## Crystals of two elements: minimum direct gaps

For 14 crystals of two elements, we calculate the minimum direct gaps with r2SCAN+D4, running the calculations in VASP 6.6.1, and collect the results in the table below. We take the structures as relaxed with r2SCAN and do not relax them again. We take the mean atomic mass straight from each formula rather than from the calculations.

```
crystal,structure,mean atomic mass (u),minimum direct gap (eV)
SiO2,P3_221,20,6.9
SiO2,I-42d,20,6.5
KCl,CsCl type,37,6.0
MgO,rock salt,20,5.7
MgH2,rutile,9,5.2
CsI,rock salt,130,4.5
Ga2O3,C2/m,37,3.0
ZnS,zinc blende,49,2.7
Cu2S,Pn-3m,53,1.7
InI,Cmcm,121,1.6
Au2O3,Fdd2,88,1.5
InN,rock salt,64,1.3
GaAs,wurtzite,72,0.9
K3Bi,Fm-3m,82,0.7
```

The largest minimum direct gap belongs to SiO2 (P3_221) (6.9 eV) and the smallest to K3Bi (0.7 eV). Sort the crystals by minimum direct gap, and their mean atomic masses mostly run the other way.

With a minimum direct gap of 4.5 eV, CsI outranks InN at 1.3 eV. Its mean atomic mass, however, comes out higher: 130 u for CsI against 64 u for InN. Split the table in two: 5 crystals contain oxygen and average a minimum direct gap of 4.7 eV, and the remaining ones average 2.7 eV.